A survey of band gap and mean nearest-neighbour distance in crystals that contain silicon

Calculations with PBE+D3(BJ) in Quantum ESPRESSO 7.5 supplied the band gap and mean nearest-neighbour distance for the 8 crystals that contain silicon listed here. Unlike the other columns, the mean atomic mass was not calculated but derived from each formula.

| crystal | structure | mean atomic mass (u) | band gap (eV) | mean nearest-neighbour distance (Å) |
|---|---|---|---|---|
| Al3Si | P6_3/mmc | 27.3 | 0.00 | 2.75 |
| ZnSiPbS4 | R3m | 61.3 | 0.00 | 2.41 |
| SiPbCl6 | P312 | 56.0 | 3.37 | 2.32 |
| SiSe2 | Ibam | 62.0 | 1.48 | 2.30 |
| Si5Ge2C3 | I-4m2 | 32.2 | 0.00 | 2.01 |
| NaSi2N3 | Cmc2_1 | 20.2 | 4.38 | 1.83 |
| Si3GeO8 | Cmmm | 23.7 | 3.80 | 1.79 |
| SiO2 | P3_221 | 20.0 | 5.90 | 1.62 |

- The spread in mean nearest-neighbour distance is bounded by SiO2, at 1.62 Å, and Al3Si, at 2.75 Å.
- Broadly speaking, band gap and mean nearest-neighbour distance move in opposite directions in this table.
- The tendency does not hold everywhere. For SiPbCl6, the band gap is 3.37 eV, above the 0.00 eV of Si5Ge2C3, but the mean nearest-neighbour distance of SiPbCl6, 2.32 Å, is larger than that of Si5Ge2C3, 2.01 Å.

Band gaps calculated with PBE+D3(BJ) are usually smaller than those measured.